Table of minimum direct gaps for crystals that contain sulfur

The following table gives minimum direct gaps for 9 crystals that contain sulfur, as calculated by VASP 6.6.1 at the rVV10 level. The mean atomic mass is not a calculated result. It follows from the chemical formula.

```json
[
  {"crystal": "H4CSN2", "structure": "Pnma", "minimum direct gap (eV)": 3.159, "mean atomic mass (u)": 10},
  {"crystal": "AsTeS2", "structure": "P1", "minimum direct gap (eV)": 0.534, "mean atomic mass (u)": 67},
  {"crystal": "H12C11S", "structure": "P-1", "minimum direct gap (eV)": 2.546, "mean atomic mass (u)": 7},
  {"crystal": "ZrPtS4", "structure": "C2/m", "minimum direct gap (eV)": 0.682, "mean atomic mass (u)": 69},
  {"crystal": "H2C7S6", "structure": "P-1", "minimum direct gap (eV)": 0.982, "mean atomic mass (u)": 19},
  {"crystal": "CdSnSeS", "structure": "R3m", "minimum direct gap (eV)": 0.691, "mean atomic mass (u)": 86},
  {"crystal": "WMoS4", "structure": "P-3m1", "minimum direct gap (eV)": 1.369, "mean atomic mass (u)": 68},
  {"crystal": "GaInSeS", "structure": "P-6m2", "minimum direct gap (eV)": 0.230, "mean atomic mass (u)": 74},
  {"crystal": "Mo2SeS3", "structure": "P3m1", "minimum direct gap (eV)": 1.143, "mean atomic mass (u)": 61}
]
```

In most cases, the larger the minimum direct gap, the lower the mean atomic mass. The tendency does not hold for CdSnSeS compared with AsTeS2. Although CdSnSeS has the larger minimum direct gap (0.691 eV, against 0.534 eV for AsTeS2), its mean atomic mass of 86 u is higher than the 67 u of AsTeS2. Crystals that contain carbon (3 entries) have a mean minimum direct gap of 2.229 eV, the others one of 0.775 eV.